This table brings together 7 crystals of space group P-4m2 that contain phosphorus and their minimum direct gaps. The numbers come from PBE calculations run in Elk 10.4.9. Before these calculations, all structures were relaxed with PBEsol. Unlike the other columns, the mean atomic mass needs no calculation: it comes straight from the formula.

| crystal | mean atomic mass (u) | minimum direct gap (eV) |
|---|---|---|
| GaAlP2 | 39.66 | 1.671 |
| AlInP2 | 50.94 | 1.761 |
| Ga3InP4 | 55.99 | 1.371 |
| Ga2AsP | 61.34 | 1.117 |
| GaInP2 | 61.62 | 0.990 |
| GaInAsP | 72.61 | 0.434 |
| Ga2SbP | 73.05 | 0.168 |

A higher mean atomic mass mostly goes with a smaller minimum direct gap in this table, although the trend is not strict. AlInP2 goes against this: its mean atomic mass is higher than that of GaAlP2 (50.94 u against 39.66 u), yet its minimum direct gap is larger (1.761 eV against 1.671 eV). Of all the crystals in the table, AlInP2 has the largest minimum direct gap at 1.761 eV, while Ga2SbP has the smallest minimum direct gap at 0.168 eV.